Using UPET with PET-MAD-S 1.6, the maximum zone-centre phonon frequency without LO shift, elastic constant C44 and Debye temperature were calculated for 11 crystals of space group I-42m. The table below shows what came out.

| crystal | max. phonon at Γ, no LO shift (cm⁻¹) | C44 (GPa) | elastic Debye temperature (K) |
|---|---|---|---|
| Al2GaBN4 | 797.2 | 206.3 | 933.5 |
| Be2GaCuS4 | 563.3 | 65.2 | 479.8 |
| LiMg2GaS4 | 357.9 | 31.7 | 350.3 |
| Cu3AsS4 | 320.7 | 46.6 | 341.1 |
| BeAg2GeS4 | 561.9 | 29.8 | 300.6 |
| LiCu2SbS4 | 382.3 | 32.9 | 297.9 |
| Ga4GeSb2Se | 270.9 | 37.5 | 262.1 |
| MgCu2GeSe4 | 285.1 | 32.2 | 250.2 |
| Cu2AgAsSe4 | 229.0 | 22.8 | 209.1 |
| In4GeSb2Se | 221.6 | 25.9 | 194.6 |
| MgCd2HgSe4 | 283.5 | 22.5 | 183.2 |

The crystal with the highest maximum zone-centre phonon frequency without LO shift is Al2GaBN4 (797.2 cm⁻¹), and the one with the lowest maximum zone-centre phonon frequency without LO shift is In4GeSb2Se (221.6 cm⁻¹). As a rule, crystals with a higher maximum zone-centre phonon frequency without LO shift also have a higher Debye temperature, though the rule does not hold in every case.

One exception is given by BeAg2GeS4 and LiMg2GaS4, with values of maximum zone-centre phonon frequency without LO shift of 561.9 cm⁻¹ and 357.9 cm⁻¹ and values of Debye temperature of 300.6 K and 350.3 K. Here the crystal with the higher maximum zone-centre phonon frequency without LO shift, BeAg2GeS4, has the lower Debye temperature. We find another exception in LiCu2SbS4 and Cu3AsS4. Although the maximum zone-centre phonon frequency without LO shift is higher for LiCu2SbS4 (382.3 cm⁻¹) than for Cu3AsS4 (320.7 cm⁻¹), the Debye temperature of LiCu2SbS4, 297.9 K, is lower than that of Cu3AsS4, which is 341.1 K. The 5 crystals that contain selenium have a mean maximum zone-centre phonon frequency without LO shift of 258.0 cm⁻¹, while the rest have a mean of 497.2 cm⁻¹.